### Calculated density, maximum atomic spin moment and mean nearest-neighbour distance for crystals that contain carbon

For 6 crystals that contain carbon, the density, maximum atomic spin moment and mean nearest-neighbour distance were calculated with PBE in GPAW. The results are given below.

| crystal | density (g/cm³) | max. spin moment of an atom (μB) | mean nearest-neighbour distance (Å) |
|---|---|---|---|
| NbCrCN (R3m) | 7.076 | 2.00 | 2.100 |
| Cr2CN (P4/mmm) | 6.214 | 2.04 | 2.055 |
| NbCrC2 (R-3m) | 6.994 | 1.76 | 2.134 |
| TiSi2GeSn2C2 (P3m1) | 4.821 | 1.09 | 2.218 |
| SrFeCO2 (P4/mmm) | 5.171 | 2.16 | 2.090 |
| VTl2CS (P-6m2) | 8.168 | 1.03 | 2.499 |

VTl2CS shows the largest mean nearest-neighbour distance in the table (2.499 Å). The smallest mean nearest-neighbour distance belongs to Cr2CN (2.055 Å). As a rule, the maximum atomic spin moment falls as the mean nearest-neighbour distance rises, although individual crystals deviate. Compare SrFeCO2 and Cr2CN: the mean nearest-neighbour distance is 2.090 Å for SrFeCO2 and 2.055 Å for Cr2CN, so SrFeCO2 has the larger mean nearest-neighbour distance. Its maximum atomic spin moment is nevertheless larger, at 2.16 μB against 2.04 μB.